Minimum optical phonon frequency, effective hole mass and longitudinal speed of sound in crystals that contain aluminium from calculations

For 14 crystals that contain aluminium, the minimum optical phonon frequency, effective hole mass and longitudinal speed of sound were calculated with LDA. The calculations were done in CP2K. The table shows the results.

| crystal | min. optical phonon at Γ (cm⁻¹) | hole mass (mₑ) | longitudinal speed of sound (km/s) |
|---|---|---|---|
| AlB2AsP2 (I-4m2) | 149.44 | 0.3 | 8.5 |
| Al2AsP (Pmn2_1) | 90.41 | 0.4 | 6.7 |
| Al4As3P (P-43m) | 98.65 | 0.3 | 6.3 |
| Al2Ga2SbP3 (Pm) | 64.29 | 0.3 | 6.0 |
| Al2InAsP2 (P3m1) | 56.05 | 0.2 | 5.9 |
| Al2GaIn3P6 (P3m1) | 39.45 | 0.2 | 5.7 |
| Al4SbAs3 (Cm) | 61.71 | 0.2 | 5.5 |
| Al2InSbP2 (I-4m2) | 69.80 | 0.2 | 5.5 |
| Al2SbAs (P-4m2) | 78.81 | 0.2 | 5.2 |
| Al2SbAs (Pmn2_1) | 62.24 | 0.3 | 5.2 |
| Al3Sb2As (P3m1) | 48.22 | 0.2 | 5.1 |
| AlIn4AsP4 (Imm2) | 47.99 | 0.1 | 5.0 |
| Al2GaSb2As (Cm) | 62.82 | 0.2 | 4.8 |
| Al2GaSb2As (Imm2) | 65.38 | 0.1 | 4.8 |

I split the table into two groups. The 8 crystals that contain phosphorus have a mean longitudinal speed of sound of 6.2 km/s. For the rest, the mean is 5.1 km/s. In most cases, a higher longitudinal speed of sound goes with a larger effective hole mass. The trend does not hold for Al2InAsP2 and Al2SbAs (Pmn2_1). Al2InAsP2 has a longitudinal speed of sound of 5.9 km/s, while Al2SbAs (Pmn2_1) has 5.2 km/s. However, Al2InAsP2 has an effective hole mass of 0.2 mₑ, which is smaller than the 0.3 mₑ of Al2SbAs (Pmn2_1).